# Overview of maximum gap near the Fermi level and change in volume per atom for point defects in crystals that contain tellurium

This page gives calculated maximum gap near the Fermi level and change in volume per atom for 14 point defects in crystals that contain tellurium. The calculations were done in VASP at the PBE+D3(BJ) level.

| crystal | crystal structure | defect | max. gap near the Fermi level (eV) | change in volume (%) |
|---|---|---|---|---|
| W2TeS3 | Pmn2_1 | Br-doped, cell of 24 atoms | 0.50 | -1.434 |
| W3MoTe4Se4 | P3m1 | P-doped, cell of 36 atoms | 0.22 | -1.047 |
| Sc2BiSbTe2Se4 | P1 | S-doped, cell of 30 atoms | 0.52 | -1.038 |
| Bi2TeSe2 | R-3m | Sn-doped, cell of 35 atoms | 0.43 | -0.882 |
| W2TeSe3 | P3m1 | 8.33% As | 0.39 | -0.808 |
| Ga4TeSe3 | P3m1 | Br-doped, cell of 32 atoms | 0.38 | -0.750 |
| Mo4Te3Se2S3 | P3m1 | Re-doped, cell of 36 atoms | 0.21 | -0.593 |
| BiSbTe2S | R3m | 25% Pb | 0.49 | -0.482 |
| MgCd5Te3S3 | Pm | 20% Al | 0.85 | -0.319 |
| WMo3Te4Se4 | P3m1 | Bi-doped, cell of 36 atoms | 0.24 | -0.022 |
| GaInTeSe | R3m | Br-doped, −2.4% biaxial strain in the (0001) plane, cell of 28 atoms | 0.80 | 0.012 |
| Mo2TeSeS2 | P3m1 | Nb-doped, −3% biaxial strain in the (0001) plane, cell of 24 atoms | 0.45 | 0.253 |
| Hg3TeS2 | C2 | Se-doped, cell of 24 atoms | 0.63 | 0.704 |
| In4TeSeS2 | P3m1 | Br-doped, cell of 32 atoms | 0.30 | 1.453 |

For these crystals, knowing the change in volume per atom tells you little about the maximum gap near the Fermi level.